For 7 magnesium vacancies we calculated the maximum shift of a host atom, outward shift of the neighbours and maximum gap near the Fermi level with PBE, using VASP 6.6.1. The results are collected in the table below.

```
crystal	crystal structure	defect	max. shift of a host atom (Å)	mean outward shift of neighbours (Å)	max. gap near the Fermi level (eV)
Mg2PbS3O12	P6_3/m	Mg vacancy, cell of 35 atoms	0.93	0.48	4.13
Mg3Zn4CdO8	Pm	Mg vacancy (site 2 of 3), cell of 31 atoms	0.51	0.32	1.47
MgO	wurtzite	Mg vacancy, cell of 35 atoms	0.32	0.25	3.25
MgF2	P4_2/mnm	Mg vacancy, +1.5% biaxial strain in the (001) plane, cell of 23 atoms	0.20	0.18	7.10
Mg2ZnO3	C2/m	Mg vacancy (site 1 of 3), cell of 35 atoms	0.18	0.16	3.06
Mg2GeSnO6	R3	Mg vacancy (site 1 of 2), cell of 39 atoms	0.22	0.12	2.82
YbMg2Bi2	P-3m1	Mg vacancy, −1.2% biaxial strain in the (0001) plane, cell of 29 atoms	0.18	-0.11	0.37
```

In most rows, a larger outward shift of the neighbours is paired with a larger maximum shift of a host atom. Treat this as a tendency, not a rule. A counterexample: the Mg vacancy in MgF2 (outward shift of the neighbours 0.18 Å, maximum shift of a host atom 0.20 Å) and the Mg vacancy in Mg2GeSnO6 (outward shift of the neighbours 0.12 Å, maximum shift of a host atom 0.22 Å). The outward shift of the neighbours of the Mg vacancy in MgF2 is larger, yet its maximum shift of a host atom is smaller.